Fermi velocities of crystals of two elements

Values of Fermi velocities for 9 crystals of two elements follow. They were calculated with PBEsol+D3(BJ) in Quantum ESPRESSO. The structures used here were relaxed with PBEsol in advance. Unlike the other columns, the mean atomic mass is taken from the formula.

| crystal | structure | mean Fermi velocity (×10⁵ m/s) | mean atomic mass (u) |
|---|---|---|---|
| SnAs | rock salt | 14.323 | 97 |
| CuO | P4_2/mmc | 3.056 | 40 |
| Ag3Au | Cu3Au type | 10.749 | 130 |
| LiAg2 | CdI2 type | 11.237 | 74 |
| In2Au | antifluorite | 11.454 | 142 |
| AuSn | NiAs type | 11.418 | 158 |
| LiAu2 | CdI2 type | 11.953 | 134 |
| LiIn2 | CdI2 type | 9.649 | 79 |
| LiCu2 | CdI2 type | 9.359 | 45 |

Mean atomic mass and Fermi velocity tend to rise together. AuSn is an exception: its mean atomic mass is higher than that of SnAs (158 u against 97 u), yet its Fermi velocity is lower (11.418 ×10⁵ m/s against 14.323 ×10⁵ m/s).